This table collects 6 crystals with the rock-salt structure. Their lattice parameter a, minimum direct gap and effective electron mass were calculated with the unnamed plane-wave code at the rVV10 level. The mean atomic mass column needs no calculation of its own, since the formula fixes it.

```
crystal	mean atomic mass (u)	a (Å)	minimum direct gap (eV)	electron mass (mₑ)
CaO	28	4.83	3.968	0.571
CsF	76	5.98	5.484	0.396
MgO	20	4.25	4.467	0.340
TlF	112	5.59	1.914	0.275
InF	67	5.53	0.958	0.188
PbS	120	6.03	0.436	0.151
```

- The effective electron mass spans from 0.151 mₑ for PbS up to 0.571 mₑ for CaO.
- Looking at minimum direct gap and effective electron mass side by side, most crystals with a larger minimum direct gap also show a larger effective electron mass.
- The trend does not hold for CsF and CaO. CsF has a larger minimum direct gap than CaO (5.484 eV and 3.968 eV). Its effective electron mass of 0.396 mₑ is still smaller than the 0.571 mₑ of CaO.